The densities of states near the Fermi level of crystals that contain carbon

Using VASP and the AM05 method, we computed the densities of states near the Fermi level for 8 crystals that contain carbon, and the table gathers them in one place. Before these calculations, each structure was relaxed with another method, PBEsol. One column is different in kind: the mean atomic mass is simply worked out from the formula of each crystal.

| crystal | mean atomic mass (u) | DOS within 0.2 eV of the Fermi level (states/eV per atom) |
|---|---|---|
| VC (rock salt) | 31.5 | 0.550 |
| VWCN (I-4m2) | 65.2 | 0.664 |
| Ge7C (Cm) | 65.1 | 0.075 |
| Ta3Nb2C5 (C2/m) | 78.9 | 0.328 |
| Si7C (Cm) | 26.1 | 0.102 |
| ZrNbSiC (R3m) | 56.1 | 0.663 |
| WC (Cmcm) | 97.9 | 0.423 |
| TaSiC2 (P6_3mc) | 58.3 | 0.342 |

There is no evident pattern connecting the density of states near the Fermi level with the mean atomic mass among these crystals. No crystal here exceeds VWCN in density of states near the Fermi level, which reaches 0.664 states/eV per atom, and none falls below Ge7C, at 0.075 states/eV per atom.